**Values of minimum direct gaps calculated for crystals of three elements**

The 14 crystals of three elements in the table were treated with RPBE in SIESTA, and their minimum direct gaps are given as calculated. Geometries come from a separate, earlier relaxation with PBEsol. Unlike the other columns, the mean atomic mass comes from the formula, not from the calculations.

| crystal | structure | minimum direct gap (eV) | mean atomic mass (u) |
|---|---|---|---|
| SrHfO3 | cubic perovskite | 4.1 | 62.8 |
| TaNbO5 | Pm | 2.4 | 50.6 |
| Zr3TiO8 | Pm-3m | 1.7 | 37.5 |
| LiMnO2 | Fddd | 1.2 | 23.5 |
| Cs2SnBr6 | Fm-3m | 1.4 | 96.0 |
| Si3SnO8 | P3m1 | 3.3 | 27.6 |
| Ta2Cd2O7 | Fd-3m | 2.7 | 63.5 |
| HgSe2C2 | Pc | 2.3 | 76.5 |
| TaNbO5 | P2_1/m | 2.1 | 50.6 |
| HfSi3O8 | P3m1 | 4.9 | 32.6 |
| SrHfS3 | P4mm | 1.3 | 72.5 |
| LiNbO3 | R3c | 3.5 | 29.6 |
| HfTiO4 | I4_1/a | 3.4 | 48.4 |
| ScNbO4 | P-4m2 | 2.1 | 33.6 |

Knowing the mean atomic mass of a crystal in this set says little about its minimum direct gap. At the top of the minimum direct gap scale stands HfSi3O8 with 4.9 eV, at the bottom LiMnO2 with 1.2 eV.